Calculated values of minimum direct gaps for 8 crystals of three elements follow. Method: r2SCAN-L. Program: VASP. Before these calculations, each structure was relaxed with r2SCAN. The mean atomic mass is taken from the formula, not from any calculation.

```
crystal   structure  minimum direct gap (eV)  mean atomic mass (u)
GeSnO4       I4_1md                      1.5                    43
GaSnF5         Immm                      4.2                    40
GaSnCl5        Immm                      2.4                    52
B2PN         Pmn2_1                      1.0                    17
Cu2SiSe3         Cc                      0.5                    65
HfSnO4       I4_1md                      2.6                    60
GaSnBr5        Immm                      1.3                    84
Al2PN        Pmn2_1                      0.6                    25
```

The largest minimum direct gap belongs to GaSnF5 (4.2 eV), the smallest minimum direct gap to Cu2SiSe3 (0.5 eV). No clear link between minimum direct gap and mean atomic mass appears here.